Using ABINIT with PBEsol, the mean nearest-neighbour distances were calculated for 16 crystals that contain bismuth, and the results are collected below. The mean atomic mass column follows from the formulas and is not an outcome of the calculations.

| crystal | mean atomic mass (u) | mean nearest-neighbour distance (Å) |
|---|---|---|
| K2InBiI6 (Fm-3m) | 116 | 3.32 |
| K2CuBiI6 (Fm-3m) | 111 | 3.06 |
| Cs3Bi2Br9 (P-3m1) | 110 | 3.04 |
| TlBiSe2 (R-3m) | 143 | 3.01 |
| Ga2InBi3 (P3m1) | 147 | 2.77 |
| TiCoBi (half-Heusler) | 105 | 2.58 |
| Ga3Bi2As (Imm2) | 117 | 2.56 |
| AlBiS3 (R3c) | 66 | 2.46 |
| BiF3 (ReO3 type) | 66 | 2.26 |
| BaSrNbBiO6 (I-4) | 62 | 2.16 |
| KLiBi2O6 (R32) | 56 | 2.16 |
| Sc2BiClO4 (P4/mmm) | 50 | 2.15 |
| NaSn2BiO6 (R3) | 57 | 2.12 |
| NaTiSnBiO6 (R3) | 49 | 2.05 |
| K2BiSbF12 (Cmmm) | 40 | 2.04 |
| LuAl2BiO6 (Fm-3m) | 53 | 2.01 |

Crystals with a larger mean nearest-neighbour distance tend to have a higher mean atomic mass as well. The tendency does not hold for K2InBiI6 and Ga2InBi3. Although K2InBiI6 has a larger mean nearest-neighbour distance (3.32 Å, against 2.77 Å for Ga2InBi3), its mean atomic mass of 116 u is lower than the 147 u of Ga2InBi3. The mean nearest-neighbour distance ranges from 2.01 Å for LuAl2BiO6 to 3.32 Å for K2InBiI6.